# Crystals of two elements: Fermi velocities

This table gathers calculated Fermi velocities for 14 crystals of two elements. The calculations were done in Elk with LDA+SOC. Before these calculations, the structures were relaxed with a different method, PBE. Unlike the other columns, the mean atomic mass is not calculated here but taken from the formula.

```
crystal,mean atomic mass (u),mean Fermi velocity (×10⁵ m/s)
ZrN (rock salt),52.6,9.993
GePb (zinc blende),139.9,7.930
HfN (rock salt),96.2,10.554
PrN (rock salt),77.5,0.505
NaSb (Fd-3m),72.4,4.348
NaTl (Fd-3m),113.7,5.336
VN (rock salt),32.5,4.335
TiNb (Cmmm),70.4,3.499
ScSb (rock salt),83.4,6.407
NaIn (Fd-3m),68.9,6.938
TiV (Cmmm),49.4,2.869
LiAu3 (Cu3Au type),149.5,7.661
Sr3Hg (Fm-3m),115.9,2.717
TiTa (Cmmm),114.4,3.344
```

For these crystals, the Fermi velocity and the mean atomic mass seem to vary independently of each other. HfN has the highest Fermi velocity here, 10.554 ×10⁵ m/s, while PrN has the lowest Fermi velocity, 0.505 ×10⁵ m/s. The series TiV 2.869 ×10⁵ m/s, TiNb 3.499 ×10⁵ m/s, TiTa 3.344 ×10⁵ m/s swaps one element for the next one down its group, and the Fermi velocity goes up at some steps and down at others.